**Results for point defects in crystals that contain sulfur: change in volume per atom, distance to the site's neighbours and maximum gap near the Fermi level**

The table below lists the change in volume per atom, distance to the site's neighbours and maximum gap near the Fermi level of 9 point defects in crystals that contain sulfur. All values were calculated with PBEsol in VASP 6.6.1.

| crystal | crystal structure | defect | change in volume (%) | mean distance to neighbours (Å) | max. gap near the Fermi level (eV) |
|---|---|---|---|---|---|
| GeS | R3m | 25% Sb | 6.57 | 2.7675 | 0.21 |
| PtSnS | P2_13 | Te-doped, cell of 24 atoms | 2.72 | 2.6370 | 0.50 |
| Zn3CdS4 | P-43m | Sb-doped, cell of 32 atoms | 2.06 | 2.6816 | 1.23 |
| MgIn2S4 | I4_1/amd | As-doped, cell of 28 atoms | 1.08 | 2.6687 | 0.94 |
| ZnS | I-4m2 | 12.5% P, −1% biaxial strain in the (001) plane | 0.39 | 2.2922 | 1.72 |
| NaCrS2 | R-3m | 7.14% P | 0.08 | 2.3256 | 0.55 |
| Zn2SeS | I-42m | 12.5% P | 0.03 | 2.3051 | 1.36 |
| Au3AsS3 | R3c | Zn-doped, cell of 28 atoms | -1.57 | 2.3148 | 0.93 |
| SnS2 | Fd-3m | 12.5% Al | -2.77 | 2.4379 | 0.82 |

Of the crystals in the table, GeS with 25% Sb has the largest change in volume per atom, at 6.57 %, and SnS2 with 12.5% Al has the smallest, at -2.77 %. In most cases, a larger distance to the site's neighbours goes together with a larger change in volume per atom. One exception: SnS2 with 12.5% Al has a larger distance to the site's neighbours than ZnS with 12.5% P (2.4379 Å against 2.2922 Å), while the change in volume per atom of SnS2 with 12.5% Al is smaller (-2.77 % against 0.39 %).